Computed maximum shift of a host atom, defect formation energy and outward shift of the neighbours for a set of point defects in crystals that contain silicon

For 13 point defects in crystals that contain silicon, the maximum shift of a host atom, defect formation energy and outward shift of the neighbours were calculated with PET-OMAD-S, using UPET. The table collects the results.

```
crystal     crystal structure                                                           defect  max. shift of a host atom (Å)  defect formation energy (eV)  mean outward shift of neighbours (Å)
Pt2SiGe                  Pmma                                     Si vacancy, cell of 31 atoms                           0.15                           1.5                                   0.1
MoSi4C5                   R3m                        C vacancy (site 4 of 5), cell of 39 atoms                           0.10                           2.9                                   0.1
WMoSi4                   Cmmm        Si vacancy (next to 2 Mo, 5 Si and 3 W), cell of 35 atoms                           0.13                           2.2                                   0.0
TiSi                     Cmmm                                     Si vacancy, cell of 31 atoms                           0.07                           0.7                                   0.0
W2Mo2Si7Ge                 Pm                       Si vacancy (site 1 of 7), cell of 23 atoms                           0.17                           2.1                                   0.0
W2MoSi3Ge3                 Cm  Si vacancy (next to 3 Ge, 2 Mo, 2 Si and 3 W), cell of 26 atoms                           0.18                           2.0                                   0.0
SiGe5N8                 F-43m                Si-on-Ge antisite (4-fold site), cell of 28 atoms                           0.07                          −1.9                                  −0.1
TiTaSiC3                 Imm2              C vacancy (next to 2 Si and 2 Ta), cell of 29 atoms                           0.19                           1.3                                  −0.1
Pt4Si3Ge                   Pm                       Pt vacancy (site 3 of 4), cell of 31 atoms                           0.30                           1.8                                  −0.1
TiNbSi4                  Amm2                                     Nb vacancy, cell of 29 atoms                           0.19                           2.3                                  −0.1
Ti3IrSi4                   Pm                       Ti vacancy (site 1 of 3), cell of 31 atoms                           0.26                           2.2                                  −0.2
Si5Ge2C3                  R3m                        C vacancy (site 3 of 3), cell of 29 atoms                           1.32                          −1.1                                  −0.2
SiGe2Sn3                 P3m1             Ge vacancy (next to 1 Ge and 3 Sn), cell of 23 atoms                           0.46                           1.3                                  −0.4
```

Crystals with a larger maximum shift of a host atom mostly have a smaller outward shift of the neighbours. The Si vacancy in W2Mo2Si7Ge and the Si-on-Ge antisite in SiGe5N8 go against the tendency. With 0.17 Å against 0.07 Å, the maximum shift of a host atom of the Si vacancy in W2Mo2Si7Ge is larger, while its outward shift of the neighbours, 0.0 Å, is larger than that of the Si-on-Ge antisite in SiGe5N8, −0.1 Å. Among the 3 crystals that contain carbon, the mean maximum shift of a host atom is 0.54 Å. The other crystals give a mean of 0.20 Å. Each defect is neutral. Atoms removed or added are exchanged with the pure elements, and the energies refer to this exchange.